How point defects in crystals that contain oxygen compare in maximum atomic spin moment and defect formation energy

None of the numbers below were measured. The maximum atomic spin moment and defect formation energy of these 8 point defects in crystals that contain oxygen were calculated with r2SCAN in VASP.

```
crystal   crystal structure                                      defect  max. spin moment of an atom (μB)  defect formation energy (eV)
Li7NbO6                  R3           Nb interstitial, cell of 29 atoms                               1.0                           3.2
BeO                P4_2/mnm                Be vacancy, cell of 31 atoms                               0.4                           3.4
Na7Al3O8                P-1  Na vacancy (site 4 of 7), cell of 35 atoms                               0.2                           4.0
MgZnO2                   Cm  Zn vacancy (site 1 of 4), cell of 31 atoms                               0.5                           6.3
Mg2VO3                 Immm   O vacancy (site 2 of 2), cell of 47 atoms                               2.5                           6.5
Si3SnO8                C2/m  Si vacancy (site 2 of 2), cell of 47 atoms                               0.6                          14.6
Si3GeO8                P2/m  Si vacancy (site 1 of 2), cell of 47 atoms                               0.5                          15.3
ZrHf3O8                Pmm2  Hf vacancy (site 1 of 2), cell of 23 atoms                               0.7                          17.1
```

No crystal in the table exceeds the defect formation energy of the Hf vacancy in ZrHf3O8, at 17.1 eV, and none falls below that of the Nb interstitial in Li7NbO6, at 3.2 eV. There is no clear trend linking defect formation energy and maximum atomic spin moment among these crystals. Defect energies here describe neutral defects, where atoms are exchanged with the pure elements.